# Results for crystals that contain aluminium: band gaps

The following table presents the band gaps of 11 crystals that contain aluminium, as calculated with PBE+D3(BJ) using Quantum ESPRESSO. The calculations rest on crystal structures obtained beforehand by relaxation with r2SCAN. The mean atomic mass requires no calculation of the crystal, since it is fixed by the chemical formula.

| crystal | structure | mean atomic mass (u) | band gap (eV) |
|---|---|---|---|
| Al2PN | P3m1 | 24.74 | 0.00 |
| Al3B3SbN5 | Amm2 | 25.43 | 0.00 |
| Al3B3PN5 | Amm2 | 17.87 | 0.00 |
| Al6Sb2P3N | P3m1 | 42.70 | 0.00 |
| Al2In2Sb3As | Pmm2 | 90.48 | 0.28 |
| AlGa5Sb2As4 | P1 | 76.57 | 0.37 |
| Al2In2As3P | Fmm2 | 67.42 | 0.89 |
| Al2In2As3P | P1 | 67.42 | 0.90 |
| Al4In2As5P | Pm | 61.93 | 1.16 |
| Al6As5P | Pm | 47.29 | 1.35 |
| NaAlSi2O6 | C2/c | 20.21 | 5.60 |

Taken as a group, the 4 crystals that contain nitrogen reach a mean band gap of 0.00 eV. The mean for the rest of the table is 1.51 eV. Within this table, the mean atomic mass and the band gap show no clear relation to each other.